We calculated ionisation energy, band gap, electron affinity and mean nearest-neighbour distance for 11 films with (11-20) faces that contain carbon. The runs used PBE in Quantum ESPRESSO. Results are in the table.

```
crystal         crystal structure    film  ionisation energy (eV)  band gap (eV)  electron affinity (eV)  mean nearest-neighbour distance (Å)
Sc2CS(11-20)                 P3m1   5.7 Å                     3.5          1.012                   2.506                                 2.16
HfSiC2(11-20)                 R3m   8.3 Å                     3.8          0.740                   3.012                                 1.94
VTlC2(11-20)                  R3m   3.5 Å                     4.1          0.264                   3.805                                 1.91
GePb2C(11-20)                 R3m   4.1 Å                     4.4          0.466                   3.931                                 2.36
Cs2PdC2(11-20)              P-3m1  11.5 Å                     2.2          1.051                   1.163                                 2.16
CaCN2(11-20)                 R-3m   5.6 Å                     4.1          2.440                   1.707                                 1.51
LiBC(11-20)              P6_3/mmc   8.2 Å                     4.6          1.228                   3.353                                 1.75
Al2CS(11-20)                 R-3m   9.6 Å                     4.7          0.158                   4.592                                 2.12
Al4C3(11-20)                 R-3m   6.7 Å                     4.7          1.451                   3.286                                 1.96
Si3C(11-20)                   R3m   3.4 Å                     5.0          0.798                   4.218                                 1.91
GeSn3C2(11-20)               P3m1   7.6 Å                     4.4          0.312                   4.095                                 2.25
```

Crystals with a larger electron affinity mostly have a higher ionisation energy as well. An exception: GePb2C(11-20) has a larger electron affinity than Al4C3(11-20) (3.931 eV, 3.286 eV), but a lower ionisation energy (4.4 eV, 4.7 eV). The electron affinity of Al2CS(11-20) is the largest in the set (4.592 eV). The electron affinity of Cs2PdC2(11-20) is the smallest (1.163 eV).